**Crystals of four elements and their calculated mean nearest-neighbour distance, shear modulus and bulk modulus**

The table below lists the mean nearest-neighbour distance, shear modulus and bulk modulus of 12 crystals of four elements, calculated at the MACE-MPA-0+D3(BJ) level with MACE 0.3.16.

```
crystal	mean nearest-neighbour distance (Å)	shear modulus (GPa)	bulk modulus (GPa)
MgZn2Be2O5 (Cm)	1.7639	62.31	144.17
Ga4TeSe2S (Cm)	2.4458	19.46	32.36
MgAg2GeS4 (Ama2)	2.3214	12.79	59.46
Sc3Zn2GaO8 (R-3m)	2.0332	71.64	172.67
Al5InAs3P3 (P1)	2.3941	38.03	91.42
Bi5SbTe8Se (Cm)	3.0609	17.92	37.42
Na2BiSbO6 (R3)	2.0892	36.29	77.20
NaAg3C2O6 (P-3m1)	1.7061	7.24	58.07
Zn3Hg3SeS5 (P3m1)	2.4172	17.86	60.91
AlGaInP3 (C222)	2.4035	39.19	87.26
Al6SbAs3P2 (Cm)	2.4104	36.40	87.96
Ca2ScNbO6 (Pmm2)	2.0273	48.12	105.87
```

A higher bulk modulus is mostly found in crystals whose shear modulus is also higher. For Ga4TeSe2S and MgAg2GeS4 the tendency does not hold. With 19.46 GPa, the shear modulus of Ga4TeSe2S is higher than the 12.79 GPa of MgAg2GeS4, yet its bulk modulus, 32.36 GPa, is lower than 59.46 GPa. For the 3 crystals that contain zinc, the mean bulk modulus amounts to 125.92 GPa, whereas the other crystals have a mean of 70.78 GPa. Among the crystals in the table, Sc3Zn2GaO8 has the highest bulk modulus (172.67 GPa), whereas Ga4TeSe2S has the lowest (32.36 GPa).